We calculate the minimum optical phonon frequency, shear modulus and Debye temperature of 13 crystals that contain antimony with PBEsol, using the unnamed code, and collect the values in the table below.

```
crystal      structure  min. optical phonon at Γ (cm⁻¹)  shear modulus (GPa)  elastic Debye temperature (K)
In2AuSb3          Imm2                            26.50                 6.40                          103.4
Al3Sb5As4P4         P1                            41.10                15.20                          203.3
In2SbAs           P3m1                            31.86                21.97                          208.1
In3Sb2P           Imm2                            38.91                23.38                          217.9
AlGa2In2Sb5        R3m                            26.45                24.39                          224.9
GaIn3SbAs3        Amm2                            27.32                25.63                          233.7
In5Sb2P3         I-4m2                            33.76                25.57                          239.4
SrCaSb          I4/mmm                            64.12                25.71                          254.4
SrEuMg4Sb4        P2/m                            64.41                27.64                          259.8
Ga4GeSb2Se       I-42m                            54.65                30.57                          266.4
ScIrSb           P-62m                           −55.07                55.12                          286.8
PtSbAs           P2_13                            83.15                75.60                          322.4
Al5SbAsP3          R3m                            45.65                39.61                          417.5
```

Ranking the crystals by Debye temperature and by shear modulus gives broadly similar orders, with a higher Debye temperature usually meaning a higher shear modulus. Counter to this tendency, the shear modulus of In5Sb2P3 (25.57 GPa) is lower than that of GaIn3SbAs3 (25.63 GPa), even though the Debye temperature of In5Sb2P3 is higher (239.4 K vs 233.7 K). Of all entries, PtSbAs reaches the highest shear modulus (75.60 GPa), while In2AuSb3 shows the lowest (6.40 GPa).

In this table, a negative frequency denotes an imaginary mode. Such a mode shows that the crystal does not remain stable in the given structure.